# C-axis product of resistivity and mean free path and volume per atom of crystals that contain silicon

Below you will find 9 crystals that contain silicon, together with their c-axis product of resistivity and mean free path and volume per atom. These numbers were calculated using the unnamed plane-wave code and r2SCAN. The mean atomic mass is included for comparison. It follows from the formula rather than from the calculations.

| crystal | structure | mean atomic mass (u) | c-axis product of resistivity and mean free path (×10⁻¹⁶ Ω m²) | volume per atom (Å³) |
|---|---|---|---|---|
| Ti3MoSi2 | P-3m1 | 49.3 | 10.8 | 14.8 |
| HfNi2Si2 | I4/mmm | 70.4 | 7.1 | 13.3 |
| WSiC2 | R3m | 59.0 | 27.4 | 11.6 |
| VSiC2 | R3m | 25.8 | 12.0 | 10.9 |
| TaNi2Si2 | I4/mmm | 70.9 | 11.9 | 12.6 |
| ZrNi2Si2 | I4/mmm | 53.0 | 7.1 | 13.6 |
| MoSiC2 | R3m | 37.0 | 51.8 | 11.6 |
| NbNi2Si2 | I4/mmm | 53.3 | 12.1 | 12.8 |
| NbSiC2 | R3m | 36.3 | 13.1 | 12.3 |

Among the crystals in the table, 4 contain carbon. Their mean c-axis product of resistivity and mean free path is 26.1 ×10⁻¹⁶ Ω m², whereas the mean for the others is 9.8 ×10⁻¹⁶ Ω m². The c-axis product of resistivity and mean free path and the volume per atom tend to move in opposite directions in this table, although not without exception. Compare NbSiC2 with VSiC2. Although NbSiC2 has the larger c-axis product of resistivity and mean free path of the two (13.1 ×10⁻¹⁶ Ω m² and 12.0 ×10⁻¹⁶ Ω m²), its volume per atom of 12.3 Å³ is larger than the 10.9 Å³ of VSiC2.